For 8 films that contain rhodium, the table gives net spin moment per atom and work function. The values come from AM05 calculations run in SIESTA. Before these calculations, all structures had been relaxed with PBEsol.

```
crystal                            film  net moment per atom (μB)  work function (eV)
CoNiRh2(100)     8 Å, Ni at the surface                      0.92                 5.0
CsKRhF6(10-10)  10 Å, Cs at the surface                      0.11                 4.2
CoRh2Ru(100)     8 Å, Ru at the surface                      0.41                 5.2
K2RhF6(10-10)    10 Å, K at the surface                      0.11                 5.1
CoRh(100)        8 Å, Co at the surface                      1.20                 4.9
KNaRhF6(10-10)  10 Å, Na at the surface                      0.11                 6.0
RbKRhF6(10-10)  10 Å, Rb at the surface                      0.11                 4.6
AlCoRh2(100)     8 Å, Al at the surface                      0.53                 4.7
```

Work function does not follow net spin moment per atom in any clear way here.